## Computed substitution energy and distance to the site's neighbours of tantalum-doped crystals

For 9 tantalum-doped crystals, the table gives the substitution energy and distance to the site's neighbours calculated with PBE in the unnamed plane-wave code.

```
crystal	crystal structure	defect	substitution energy (eV)	mean distance to neighbours (Å)
ZrHfNbN3	Imm2	Ta-doped, cell of 30 atoms	1.635	2.23
ZrTi2Pb3O9	Cmm2	Ta-doped, cell of 30 atoms	1.256	1.86
TiAl2CoPt2	Amm2	Ta-doped, cell of 36 atoms	0.948	2.79
HfTiSi4	Amm2	Ta-doped, cell of 54 atoms	0.809	2.76
HfTi3Si3Ge	Pm	Ta-doped, cell of 32 atoms	0.662	2.71
Ti	hcp	Ta-doped, cell of 36 atoms	0.346	2.92
Nb2W	P-3m1	Ta-doped, +1% biaxial strain in the (0001) plane, cell of 27 atoms	0.091	2.86
HfV2	cubic Laves	Ta-doped, cell of 24 atoms	-0.061	2.70
NbVN2	Pmm2	Ta-doped, cell of 32 atoms	-0.161	2.17
```

In these data, substitution energy and distance to the site's neighbours do not appear to be related in any clear way. With 2.92 Å, Ta-doped Ti has the largest distance to the site's neighbours listed, while Ta-doped ZrTi2Pb3O9 has the smallest at 1.86 Å.

Defect energies refer to neutral defects and to atoms exchanged with the pure elements.